Table of shear modulus and electronic permittivity for crystals of space group P31m that contain nitrogen

Listed here are 14 crystals of space group P31m that contain nitrogen with their shear modulus and electronic permittivity. These are calculated values, obtained with PBEsol in VASP, not measurements.

\begin{tabular}{lrr}
\hline
crystal & shear modulus (GPa) & electronic relative permittivity \\
\hline
BaSr5H3N3 & 24 & 6.550 \\
Mg3Si2GeP3N3 & 43 & 7.484 \\
Y3Al2InN6 & 44 & 6.688 \\
Al6P5N & 49 & 8.447 \\
Sc2Al3InN6 & 67 & 5.850 \\
Al6PN5 & 96 & 5.612 \\
Al2InB3N6 & 96 & 5.571 \\
Al2Ga3InN6 & 100 & 5.685 \\
AlIn2Si3C3N3 & 113 & 6.750 \\
Al5GaN6 & 117 & 4.743 \\
Al2InSi3C3N3 & 128 & 6.306 \\
AlGa2B3N6 & 141 & 5.292 \\
Al2GaB3N6 & 142 & 5.117 \\
AlB5N6 & 276 & 4.699 \\
\hline
\end{tabular}

- Of the crystals listed, Al6P5N has the highest electronic permittivity, at 8.447, and AlB5N6 has the lowest electronic permittivity, at 4.699.
- As a rule, crystals with a higher shear modulus have a lower electronic permittivity, though the tendency is not strict.
- AlIn2Si3C3N3 and Sc2Al3InN6 show an exception. The shear modulus is higher for AlIn2Si3C3N3 (113 GPa, against 67 GPa for Sc2Al3InN6), yet the electronic permittivity of AlIn2Si3C3N3 is higher: 6.750 against 5.850.
- Another case that does not follow the tendency involves Al2InSi3C3N3 and Al2InB3N6. With 128 GPa, the shear modulus of Al2InSi3C3N3 is higher than the 96 GPa of Al2InB3N6, while the electronic permittivity of Al2InSi3C3N3 is higher, 6.306 against 5.571.
- Averaged over the 3 crystals that contain phosphorus, the electronic permittivity is 7.181, compared with 5.750 for the rest.